For 14 crystals of space group R3m, the minimum direct gaps given below were obtained from optB88-vdW calculations performed with CP2K. Structural relaxation had been carried out beforehand using PBE. The values of the mean atomic mass derive from the formula of each crystal, not from the calculations.

| crystal | minimum direct gap (eV) | mean atomic mass (u) |
|---|---|---|
| Cu3AuSO | 1.107 | 72.61 |
| AlGa4As5 | 0.262 | 68.05 |
| Al3InAs4 | 0.771 | 61.93 |
| Al4GaSbAs4 | 0.162 | 59.91 |
| Al3InAs3P | 0.900 | 56.44 |
| BaTiO3 | 3.056 | 46.64 |
| InAlN2 | 0.804 | 42.45 |
| InBN2 | 0.817 | 38.41 |
| Si13Ge | 1.442 | 31.27 |
| YSc4Al2N7 | 1.071 | 30.05 |
| Si4SnC5 | 2.317 | 29.11 |
| Si4GeC5 | 3.065 | 24.50 |
| Al2GaB2N5 | 3.496 | 21.53 |
| B2PN | 1.557 | 16.65 |

For most of the crystals, a larger minimum direct gap goes together with a lower mean atomic mass. An exception is Cu3AuSO: its minimum direct gap (1.107 eV) is larger than that of InAlN2 (0.804 eV), yet its mean atomic mass (72.61 u) is higher than that of InAlN2 (42.45 u). The mean minimum direct gap is 0.524 eV for the 4 crystals that contain arsenic and 1.873 eV for the rest of the set.